Table of mean nearest-neighbour distance and work function for films that contain palladium

Below are the mean nearest-neighbour distance and work function of 8 films that contain palladium, all calculated with PBE using GPAW 26.7.0.

| crystal | crystal structure | film | mean nearest-neighbour distance (Å) | work function (eV) |
|---|---|---|---|---|
| Pd2SiGe(110) | P4/mmm | 8.6 Å | 2.5499 | 4.505 |
| PdSi(001) | P2_13 | 4.9 Å | 2.4939 | 4.641 |
| ScTaPd2Sn2(11-20) | R3m | 6.7 Å | 2.6759 | 4.294 |
| Ca2CdPd(010) | – | 8 Å, Ca at the surface | 2.8731 | 2.811 |
| Na4PdPtAs4(100) | C2/m | 6.8 Å | 2.7120 | 2.309 |
| LiAgPd(001) | – | 9 Å, Li at the surface | 2.6510 | 3.057 |
| PdPtF8(100) | C2 | 13.5 Å | 1.9187 | 8.549 |
| Pd3SiGe2(001) | – | 10 Å, Si at the surface | 2.4866 | 4.568 |

In this set, PdPtF8(100) has the largest work function and Na4PdPtAs4(100) the smallest work function, with values of 8.549 eV and 2.309 eV. Where the work function is larger, the mean nearest-neighbour distance is mostly smaller. Against this trend, PdSi(001) has a mean nearest-neighbour distance of 2.4939 Å, which is larger than the 2.4866 Å of Pd3SiGe2(001), although its work function of 4.641 eV is larger than the 4.568 eV of Pd3SiGe2(001).